This step of the workflow collects the mean nearest-neighbour distance, ionisation energy and surface energy of 11 films with (0001) faces that contain oxygen, each calculated with PBE using VASP.

| crystal | crystal structure | film | mean nearest-neighbour distance (Å) | ionisation energy (eV) | surface energy (J/m²) |
|---|---|---|---|---|---|
| AlGaO3(0001) | R-3 | 13.4 Å | 1.8803 | 6.50 | 0.92 |
| ZnSnO3(0001) | R-3 | 19.1 Å | 2.0302 | 6.82 | 0.35 |
| Lu2O3(0001) | P-3m1 | 11.5 Å | 2.2223 | 6.62 | 0.74 |
| Tl6TeO6(0001) | R-3 | 11.2 Å | 2.1653 | 4.30 | 0.10 |
| La2O3(0001) | P-3m1 | 6.2 Å | 2.4326 | 5.61 | 0.64 |
| Y2O3(0001) | R-3c | 5.1 Å | 2.1122 | 3.35 | 1.26 |
| Ga2O3(0001) | R-3c | 6.8 Å | 1.8871 | 7.07 | 0.83 |
| In2O3(0001) | R-3c | 9.8 Å | 2.1052 | 6.42 | 1.04 |
| Gd2O3(0001) | P-3m1 | 11.9 Å | 2.3268 | 5.86 | 0.71 |
| MgSnO3(0001) | R-3 | 9.5 Å | 2.0087 | 6.10 | 0.86 |
| SiO2(0001) | P3_221 | 7.4 Å | 1.5924 | 8.42 | 2.22 |

The mean nearest-neighbour distance mostly runs against the ionisation energy, so that a higher ionisation energy tends to come with a smaller mean nearest-neighbour distance. One exception is Lu2O3(0001) compared with MgSnO3(0001): its ionisation energy is higher, 6.62 eV against 6.10 eV, but its mean nearest-neighbour distance of 2.2223 Å is larger than the 2.0087 Å of MgSnO3(0001). At 2.4326 Å, the mean nearest-neighbour distance of La2O3(0001) is the largest in this set, while SiO2(0001) has the smallest mean nearest-neighbour distance, 1.5924 Å.